Each of the 9 crystals that contain aluminium in the table was calculated with PBEsol using GPAW 26.7.0, and the columns give their density of states near the Fermi level, Fermi velocity, density and volume per atom.

```
crystal,structure,DOS within 0.2 eV of the Fermi level (states/eV per atom),mean Fermi velocity (×10⁵ m/s),density (g/cm³),volume per atom (Å³)
AlRh,R-3m,0.7,5.222,7.7,13.93
AlW3,R-3m,0.7,4.660,15.5,15.50
AlInSbAs,R3m,0.4,8.040,5.0,28.38
AlGe,Cmmm,0.4,13.843,4.7,17.44
AlCu2Pt,P-3m1,0.4,6.080,10.9,13.34
AlGa,R-3m,0.4,14.226,4.7,16.97
ZnAlCd,P4mm,0.3,10.473,6.3,18.08
LiAlAg2,Heusler,0.3,12.219,6.8,15.24
Al2CuAg,P-6m2,0.3,8.383,6.3,14.81
```

On the whole, the Fermi velocity is lower where the density is higher. LiAlAg2 and AlInSbAs show that the rule can fail. The density is higher for LiAlAg2 (6.8 g/cm³) than for AlInSbAs (5.0 g/cm³), whereas the Fermi velocity is higher for LiAlAg2 (12.219 ×10⁵ m/s) than for AlInSbAs (8.040 ×10⁵ m/s).